I ran MACE-MPA-0 calculations in MACE 0.3.16 for 20 crystals that contain tantalum, and the table gives their density and mean nearest-neighbour distance. Unlike the other columns, the mean atomic mass follows from the formula alone and needs no calculation.

\begin{tabular}{lrrrr}
\hline
crystal & structure & mean atomic mass (u) & density (g/cm³) & mean nearest-neighbour distance (Å) \\
\hline
TaAlCo2 & P4/mmm & 81.45 & 10.4 & 2.53 \\
Hf2Ti2TaN5 & Imm2 & 70.37 & 10.9 & 2.19 \\
TaRuPb2O6 & Pmm2 & 79.24 & 9.7 & 2.09 \\
TiTaZnSi & Fmmm & 80.57 & 8.8 & 2.75 \\
TaNbCo4 & P-6m2 & 84.93 & 11.0 & 2.51 \\
TaNbO4 & Cmmm & 56.31 & 7.7 & 2.02 \\
Ta2NbAsO10 & Pm & 49.27 & 5.9 & 1.88 \\
TaInO4 & Cmmm & 59.96 & 7.7 & 2.03 \\
TaGaN2O & C2/m & 58.94 & 7.9 & 1.94 \\
Li2TaSbO6 & R3 & 41.26 & 6.3 & 1.99 \\
Ta2Fe4O9 & P-3c1 & 48.62 & 6.8 & 2.02 \\
Ba2TaBiO6 & Fm-3m & 76.06 & 7.7 & 2.26 \\
CsLiTa2O6 & R3m & 59.77 & 7.2 & 2.03 \\
TiTaO4 & I-4m2 & 48.80 & 6.5 & 2.01 \\
Ta2CrSi6 & C222 & 64.71 & 7.8 & 2.52 \\
ScTa & P4/mmm & 112.95 & 9.3 & 2.93 \\
Ta2NbCo12Mo & Imm2 & 78.62 & 10.8 & 2.49 \\
ZrTaC2 & P2/m & 74.05 & 10.2 & 2.27 \\
ZrTaN2 & P-6 & 75.05 & 10.1 & 2.11 \\
TaInSe2 & P-6m2 & 113.43 & 7.8 & 2.70 \\
\hline
\end{tabular}

Where the density is higher, the mean atomic mass is mostly higher too. Hf2Ti2TaN5 does not follow this: its density is higher than that of TaInSe2 (10.9 g/cm³ against 7.8 g/cm³), yet its mean atomic mass is lower (70.37 u against 113.43 u). TaInSe2 is the less dense of the two even though its atoms are heavier. They take up more room, 24.20 Å³ per atom against 10.75 Å³ for Hf2Ti2TaN5, and this is what decides it. At the top of the density range is TaNbCo4 with 11.0 g/cm³, and at the bottom is Ta2NbAsO10 with 5.9 g/cm³.